Each row below is one of 8 point defects in crystals that contain silicon, with its outward shift of the neighbours and maximum shift of a host atom as calculated by LAMMPS 22 Jul 2025 using MEAM.

```
crystal  crystal structure                                            defect  mean outward shift of neighbours (Å)  max. shift of a host atom (Å)
Si7C                 P-43m                Si-on-C antisite, cell of 32 atoms                                 0.234                            0.2
Si13C3                  Pm       Si vacancy (site 4 of 13), cell of 31 atoms                                 0.014                            0.1
Si2C3                I-4m2         C vacancy (site 4 of 4), cell of 49 atoms                                -0.168                            0.2
Si3C                 P-4m2                       C vacancy, cell of 31 atoms                                -0.180                            0.4
Si5C3                   Pm         C vacancy (site 2 of 3), cell of 31 atoms                                -0.206                            1.3
SiC                 P6_3mc  C-on-Si antisite (site 1 of 3), cell of 48 atoms                                -0.251                            0.3
Si4C                   R3m        Si vacancy (site 1 of 8), cell of 29 atoms                                -0.281                            0.8
Si5C                  C2/m        Si vacancy (site 4 of 5), cell of 23 atoms                                -0.441                            1.5
```

- Looking at outward shift of the neighbours and maximum shift of a host atom side by side, most crystals with a larger outward shift of the neighbours show a smaller maximum shift of a host atom.
- One exception is the Si-on-C antisite in Si7C. Its outward shift of the neighbours is larger than that of the Si vacancy in Si13C3 (0.234 Å against 0.014 Å), yet its maximum shift of a host atom is larger (0.2 Å against 0.1 Å).
- If you sort by outward shift of the neighbours, the Si-on-C antisite in Si7C comes out on top with 0.234 Å, while the Si vacancy in Si5C sits at the bottom with -0.441 Å.